We calculated the maximum atomic spin moment and gap between filled and empty levels of 8 point defects in crystals that contain tantalum. The method was HSE06, and the program was VASP. The results are in the table. We did not relax the structures here. That had been done earlier with PBEsol.

| crystal | crystal structure | defect | max. spin moment of an atom (μB) | gap between filled and empty levels (eV) |
|---|---|---|---|---|
| LiTaO3 | R3c | Zr-doped, cell of 40 atoms | 0.16 | 0.0 |
| TaNbO5 | Pmm2 | 10% N | 0.65 | 0.0 |
| TaVO5 | Pnma | Sn-doped, cell of 28 atoms | 0.23 | 0.0 |
| Li16TaNbP8O | R3 | Li vacancy (site 3 of 8), cell of 26 atoms | 0.12 | 0.0 |
| Y2TaNbO8 | P2 | Ta-on-Y antisite (site 2 of 2), cell of 24 atoms | 0.73 | 0.3 |
| La2TaNbO8 | C2 | As-doped, cell of 24 atoms | 0.37 | 1.6 |
| LuScTa2O8 | P2 | W-doped, cell of 24 atoms | 0.76 | 1.6 |
| ScTaO4 | Pc | Ta vacancy, cell of 23 atoms | 0.82 | 2.2 |

The maximum atomic spin moment ranged from 0.12 μB for the Li vacancy in Li16TaNbP8O to 0.82 μB for the Ta vacancy in ScTaO4. Gap between filled and empty levels and maximum atomic spin moment tended to rise together. A larger gap between filled and empty levels usually came with a larger maximum atomic spin moment. Compare As-doped La2TaNbO8 with the Ta-on-Y antisite in Y2TaNbO8. The gap between filled and empty levels of As-doped La2TaNbO8 was 1.6 eV, that of the Ta-on-Y antisite in Y2TaNbO8 was 0.3 eV. The maximum atomic spin moment came to 0.37 μB and 0.73 μB. So the maximum atomic spin moment of As-doped La2TaNbO8 was smaller, against the tendency.